The values in this table were calculated, not taken from elsewhere: elastic constant C12, minimum optical phonon frequency and elastic constant C13 for 11 crystals of three elements, from Stillinger-Weber runs in LAMMPS. I took the mean atomic mass directly from the formula, as it did not come out of the calculations.

| crystal | structure | C12 (GPa) | min. optical phonon at Γ (cm⁻¹) | mean atomic mass (u) | C13 (GPa) |
|---|---|---|---|---|---|
| Zn2TeS | R3m | 86 | 85 | 73 | 58.4 |
| ZnCd7Se8 | P3m1 | 36 | 25 | 93 | 30.8 |
| Hg4Se3S | P3m1 | 44 | 32 | 134 | 39.2 |
| Hg3Te2S | P3m1 | 38 | 33 | 148 | 35.5 |
| Zn2TeSe | I-42d | 57 | 103 | 84 | 59.2 |
| Hg5Te2Se3 | R3m | 36 | 23 | 150 | 34.0 |
| Cd7SeS6 | R3m | 34 | 37 | 76 | 30.1 |
| ZnCd3Te4 | P3m1 | 34 | 34 | 114 | 29.0 |
| ZnHg5Te6 | P31m | 35 | 40 | 153 | 31.6 |
| HgCdTe2 | P3m1 | 32 | 45 | 142 | 28.8 |
| Zn5HgSe6 | P3m1 | 46 | 30 | 83 | 40.7 |

Crystals with a higher elastic constant C13 mostly had a higher elastic constant C12 as well. This did not hold for Zn2TeSe compared with Zn2TeS. With a higher elastic constant C13 of 59.2 GPa against 58.4 GPa, Zn2TeSe still had a lower elastic constant C12, 57 GPa against 86 GPa. Zn2TeS and Zn2TeSe had nearly the same elastic constant C13 (58.4 GPa and 59.2 GPa) but clearly different elastic constant C12: 86 GPa against 57 GPa. Of all the crystals in the table, Zn2TeSe came out with the highest elastic constant C13, 59.2 GPa, while HgCdTe2 came out with the lowest elastic constant C13, 28.8 GPa. Taking only the 4 crystals that contain cadmium, I got a mean elastic constant C13 of 29.7 GPa. The others gave a mean of 42.7 GPa.